## A table of shear modulus, volume per atom and elastic constant C12 for crystals of three elements

Using PBEsol in the unnamed code, we calculated the shear modulus, volume per atom and elastic constant C12 of 9 crystals of three elements, and the results are listed below.

| crystal | shear modulus (GPa) | volume per atom (Å³) | C12 (GPa) |
|---|---|---|---|
| TaSi3C4 (P3m1) | 117.87 | 11.287 | 115.33 |
| Ge3Sn3N8 (R-3m) | 114.67 | 11.584 | 121.86 |
| GaIn4N5 (R-3m) | 87.23 | 11.921 | 154.72 |
| In3SbP2 (I-4m2) | 26.09 | 28.248 | 28.92 |
| CdSnO3 (R3c) | 72.11 | 12.418 | 144.45 |
| ScIrSb (P-62m) | 55.12 | 18.611 | 128.77 |
| Ca3TaO4 (Pm-3m) | 89.88 | 12.267 | 70.41 |
| AlIn3N4 (R3m) | 59.97 | 14.197 | 101.40 |
| BaPt4Si4 (I4/m) | 50.69 | 18.205 | 110.81 |

A higher shear modulus mostly comes with a smaller volume per atom in this table, though not in every case. Counterexample: ScIrSb, shear modulus 55.12 GPa, volume per atom 18.611 Å³, against BaPt4Si4, shear modulus 50.69 GPa, volume per atom 18.205 Å³. The shear modulus is higher for ScIrSb, the volume per atom larger. Of all entries, In3SbP2 has the largest volume per atom at 28.248 Å³, and TaSi3C4 has the smallest volume per atom at 11.287 Å³.